Calculated band gap, density and formation energy of crystals of space group Cm

The table lists the calculated band gap, density and formation energy of 8 crystals of space group Cm, obtained with HSE06 in the unnamed code. Mean atomic masses are obtained from the formulas alone and are not results of the calculations.

<table>
<tr><th>crystal</th><th>band gap (eV)</th><th>density (g/cm³)</th><th>mean atomic mass (u)</th><th>formation energy (eV/atom)</th></tr>
<tr><td>MgCdTe2</td><td>2.33</td><td>4.712</td><td>98</td><td>−0.82</td></tr>
<tr><td>SrCaLiPt</td><td>0.00</td><td>4.465</td><td>82</td><td>−0.52</td></tr>
<tr><td>Sn4Se5S3</td><td>1.18</td><td>5.182</td><td>80</td><td>−0.39</td></tr>
<tr><td>TiW2CN2</td><td>0.00</td><td>12.751</td><td>76</td><td>−0.80</td></tr>
<tr><td>MgCdSe2</td><td>2.46</td><td>4.427</td><td>74</td><td>−1.09</td></tr>
<tr><td>AlGaW2S8</td><td>0.55</td><td>5.210</td><td>60</td><td>−0.60</td></tr>
<tr><td>MgCdS2</td><td>3.12</td><td>3.470</td><td>50</td><td>−1.18</td></tr>
<tr><td>Al5Ga3As4N4</td><td>0.00</td><td>4.361</td><td>44</td><td>−0.25</td></tr>
</table>

The crystals with a larger band gap mostly have a lower formation energy. Sn4Se5S3 runs against this tendency: its band gap is larger than that of TiW2CN2 (1.18 eV vs. 0.00 eV), but its formation energy is higher (−0.39 eV/atom vs. −0.80 eV/atom). The 3 crystals that contain cadmium have a mean band gap of 2.64 eV, the others one of 0.35 eV.

These results say nothing about whether each crystal can be made, and some of them have only been proposed on paper.